The table lists the electron affinity, surface energy and band gap of 9 films with (101) faces, which we calculate with HSE06 in VASP 6.6.1.

\begin{tabular}{lrrrrr}
\hline
crystal & crystal structure & film & electron affinity (eV) & surface energy (J/m²) & band gap (eV) \\
\hline
SrB2C2(101) & I4/mcm & 8.9 Å & 2.871 & 1.26 & 1.1 \\
SnO2(101) & rutile & 10.7 Å & 6.038 & 1.63 & 2.3 \\
SrAlGaS4(101) & P4/nbm & 9.2 Å & 3.104 & 0.68 & 3.6 \\
TiO2(101) & I4\_1/amd & 3.5 Å & 4.092 & 0.46 & 4.8 \\
GeO2(101) & P4\_12\_12 & 12.3 Å & 4.564 & 0.87 & 5.1 \\
ZrGeO4(101) & I4\_1/a & 8.8 Å & 2.018 & 1.58 & 5.1 \\
CaWO4(101) & I4\_1/a & 14.2 Å & 1.377 & 0.57 & 5.9 \\
SiO2(101) & rutile & 9.0 Å & 2.059 & 2.08 & 6.1 \\
BeO(101) & P4\_2/mnm & 11.6 Å & 1.182 & 1.73 & 7.2 \\
\hline
\end{tabular}

Where the electron affinity is larger, the band gap is usually smaller. One exception involves GeO2(101) and SrB2C2(101). The electron affinity of GeO2(101) is larger (4.564 eV against 2.871 eV), but its band gap is larger (5.1 eV against 1.1 eV).